Below are calculated volume per atom, shear modulus and Poisson's ratio for 12 crystals of space group Cm that contain sulfur. The values come from PET-OMat-S calculations run in UPET.

| crystal | volume per atom (Å³) | shear modulus (GPa) | Poisson's ratio |
|---|---|---|---|
| Zn3Al3AsP2S3 | 20.977 | 39.29 | 0.266 |
| GaCdCuS3 | 21.260 | 26.20 | 0.318 |
| MnZnS2 | 21.174 | 23.47 | 0.332 |
| Cd4Te2SeS | 32.012 | 14.38 | 0.341 |
| Ge4TeSe2S5 | 22.150 | 9.57 | 0.400 |
| Zn5Te2Se2S | 25.126 | 25.41 | 0.287 |
| Zn4Be2Se3S3 | 19.748 | 35.64 | 0.274 |
| ZnBeTeS | 21.152 | 36.42 | 0.247 |
| Zr7HfS4 | 20.254 | 48.94 | 0.312 |
| GaAgHg2SeS3 | 25.373 | 17.29 | 0.347 |
| Mg3HgSe2S2 | 25.826 | 16.29 | 0.348 |
| Zn2Cd3Te2Se2S | 28.678 | 18.03 | 0.322 |

Where the shear modulus is higher, the Poisson's ratio is usually lower. Zr7HfS4 has a higher shear modulus than Zn4Be2Se3S3, 48.94 GPa against 35.64 GPa, but a higher Poisson's ratio, 0.312 against 0.274. This runs against the trend. Of all entries, the Poisson's ratio is highest for Ge4TeSe2S5, at 0.400, and lowest for ZnBeTeS, at 0.247.